The table below gathers 10 crystals of space group C2/m and gives their net spin moment per atom and volume per atom, all calculated with PBE in VASP.

| crystal | net moment per atom (μB) | volume per atom (Å³) |
|---|---|---|
| Y2Co17C | 1.166 | 12.27 |
| Fe11Mo6B5 | 0.589 | 10.99 |
| Mn2Al6Cu3Re | 0.416 | 13.53 |
| Mg2Mn2In7Ni11 | 0.376 | 15.14 |
| V3Tl9Pd10 | 0.132 | 19.21 |
| Y2CoSi2 | 0.001 | 18.85 |
| Ba2Ni5Ge4 | 0.000 | 19.37 |
| MnSnS2 | 0.000 | 20.86 |
| MnCrAl24 | 0.000 | 16.17 |
| In9Co2Ni11 | 0.000 | 14.94 |

There is a general trend linking the two properties. Crystals whose volume per atom is larger mostly have a net spin moment per atom that is smaller. V3Tl9Pd10 and In9Co2Ni11 go against the tendency: V3Tl9Pd10 has the larger volume per atom of the two (19.21 Å³ against 14.94 Å³), while its net spin moment per atom is larger (0.132 μB against 0.000 μB).